Using the unnamed code with r2SCAN, we computed the density of states near the Fermi level, change in volume per atom and distance to the site's neighbours of 18 point defects in crystals that contain niobium. The table gives the values.

| crystal | crystal structure | defect | DOS within 0.4 eV of the Fermi level (states/eV per atom) | change in volume (%) | mean distance to neighbours (Å) |
|---|---|---|---|---|---|
| TaNb2N3 | Amm2 | 11.1% W | 0.1 | −0.281 | 2.1954 |
| TaNbN2 | Imm2 | S-doped, cell of 32 atoms | 0.1 | 2.665 | 2.3358 |
| Ta2NbN3 | P-62c | Zr-doped, cell of 36 atoms | 0.1 | 0.795 | 2.2271 |
| NbSi5C6 | P3m1 | 4.17% B | 0.2 | 0.412 | 2.0758 |
| CaNbPd6 | P4/mmm | La-doped, cell of 32 atoms | 0.2 | 1.063 | 2.9351 |
| TiNbAl6 | C2/m | Ge-doped, cell of 24 atoms | 0.3 | −0.376 | 2.8249 |
| Nb2CN | R-3m | 12.5% Ti | 0.3 | −1.380 | 2.1861 |
| NbAl6W | P4/mmm | 4.17% Zn | 0.3 | −0.268 | 2.7890 |
| HfNb3Mo2N6 | P3m1 | W-doped, cell of 48 atoms | 0.4 | 0.026 | 2.1433 |
| Nb4CN | P2_1/m | 12.5% Hf | 0.4 | 1.567 | 2.2514 |
| Nb4SiC3 | P6_3/mmc | 4.17% Hf | 0.4 | 0.466 | 2.2326 |
| TiNb4N5 | I4/mmm | Ta-doped, cell of 50 atoms | 0.4 | 0.173 | 2.1348 |
| NbAu2 | P6/mmm | Mo-doped, cell of 27 atoms | 0.4 | −0.292 | 2.9670 |
| NbMoN2 | P-6m2 | W-doped, cell of 32 atoms | 0.4 | −0.444 | 2.1776 |
| Nb2InC | P6_3/mmc | W-doped, cell of 32 atoms | 0.4 | −0.676 | 2.1345 |
| Nb3Au2 | I4/mmm | Pt-doped, cell of 25 atoms | 0.7 | −0.355 | 3.0217 |
| NbRu3 | Cu3Au type | 8.33% Co | 1.1 | −1.452 | 2.6979 |
| Nb | bcc | 12.5% Ba | 1.2 | 6.560 | 2.9209 |

The distance to the site's neighbours was largest for Pt-doped Nb3Au2 (3.0217 Å) and smallest for NbSi5C6 with 4.17% B (2.0758 Å). No clear trend linked the density of states near the Fermi level to the distance to the site's neighbours in this set of crystals. We split the table into the 8 crystals that contain nitrogen and the rest. Their mean distances to the site's neighbours were 2.2064 Å and 2.6599 Å.